**Data set on crystals that contain lithium, with density of states near the Fermi level and net spin moment per atom**

The values below were calculated, not measured. They cover density of states near the Fermi level and net spin moment per atom for 6 crystals that contain lithium and were obtained with PBE in ABINIT.

| crystal | DOS within 0.2 eV of the Fermi level (states/eV per atom) | net moment per atom (μB) |
|---|---|---|
| LiMnC2O6 (R32) | 0.5 | 0.4 |
| LiMnS2 (R-3m) | 0.4 | 1.0 |
| LiVC2O6 (R32) | 0.5 | 0.2 |
| Li2VTe2 (P-4m2) | 0.5 | 0.6 |
| Li2CrTe2 (P-4m2) | 0.4 | 0.8 |
| Li2TaOsO6 (R3) | 0.3 | 0.3 |

The largest net spin moment per atom was found for LiMnS2, at 1.0 μB. The smallest net spin moment per atom was that of LiVC2O6, at 0.2 μB. No clear relation between density of states near the Fermi level and net spin moment per atom was found in this table. Crystals that contain oxygen, 3 in all, averaged 0.3 μB in net spin moment per atom, against 0.8 μB for the remaining ones.